Calculated values (r2SCAN, GPAW) of the lattice parameter a, bulk modulus, Poisson's ratio and Young's modulus are listed for 11 crystals of space group P3m1 that contain antimony.

<table>
<tr><th>crystal</th><th>a (Å)</th><th>bulk modulus (GPa)</th><th>Poisson's ratio</th><th>Young's modulus (GPa)</th></tr>
<tr><td>In3SbP2</td><td>4.316</td><td>58</td><td>0.29</td><td>74</td></tr>
<tr><td>AlInSbAs</td><td>4.325</td><td>56</td><td>0.27</td><td>77</td></tr>
<tr><td>InAlSb2</td><td>4.475</td><td>49</td><td>0.27</td><td>68</td></tr>
<tr><td>AlGaInSb3</td><td>4.439</td><td>51</td><td>0.26</td><td>73</td></tr>
<tr><td>Ga3InSb3As</td><td>4.313</td><td>53</td><td>0.26</td><td>77</td></tr>
<tr><td>Al2SbAs</td><td>4.180</td><td>64</td><td>0.26</td><td>92</td></tr>
<tr><td>Ga2InSb3</td><td>4.416</td><td>49</td><td>0.26</td><td>71</td></tr>
<tr><td>AlGa2SbP2</td><td>4.023</td><td>75</td><td>0.25</td><td>114</td></tr>
<tr><td>AlGa2SbAs2</td><td>4.134</td><td>67</td><td>0.24</td><td>103</td></tr>
<tr><td>Ga3SbAs2</td><td>4.124</td><td>65</td><td>0.24</td><td>100</td></tr>
<tr><td>NaLi5Sb2</td><td>4.760</td><td>28</td><td>0.19</td><td>51</td></tr>
</table>

The lattice parameter a is largest for NaLi5Sb2 (4.760 Å) and smallest for AlGa2SbP2 (4.023 Å). Young's modulus and lattice parameter a mostly run opposite: a higher Young's modulus usually means a smaller lattice parameter a. Counterexample: AlInSbAs and In3SbP2. Young's modulus: 77 GPa and 74 GPa. Lattice parameter a: 4.325 Å and 4.316 Å. So AlInSbAs has the higher Young's modulus and yet the larger lattice parameter a. For the 5 crystals that contain arsenic, the lattice parameter a averages 4.215 Å. For the remaining crystals it averages 4.405 Å.